Listed below are the effective electron mass, effective hole mass and band gap of 6 crystals of space group Cm. The numbers come from calculations with r2SCAN+D3(BJ) as the method and VASP as the code. Lattice and atomic positions were taken from an earlier relaxation carried out with PBEsol. Unlike the other columns, the mean atomic mass needs no calculation. It is fixed by the chemical formula.

```
crystal      electron mass (mₑ)  hole mass (mₑ)  band gap (eV)  mean atomic mass (u)
Al2GaInO6                   0.3           3.175           3.41                 33.45
La3Al3N2O6                  0.5           3.974           2.93                 44.41
AlInO3                      0.3           2.788           2.39                 37.96
Al2In3As4P                  0.1           0.179           1.12                 72.91
GaInN2                      0.1           0.259           0.84                 53.14
Al2In3SbAs4                 0.1           0.133           0.81                 81.99
```

The mean atomic mass and the band gap move mostly in opposite directions: a higher mean atomic mass usually goes with a smaller band gap. Compare La3Al3N2O6 with AlInO3: although La3Al3N2O6 has the higher mean atomic mass, 44.41 u as opposed to 37.96 u, its band gap (2.93 eV) is larger than that of AlInO3 (2.39 eV). Of all crystals in the table, Al2GaInO6 has the largest band gap, at 3.41 eV, and Al2In3SbAs4 the smallest, at 0.81 eV.

These results say nothing about whether every crystal listed can be made. Some are known only from calculations.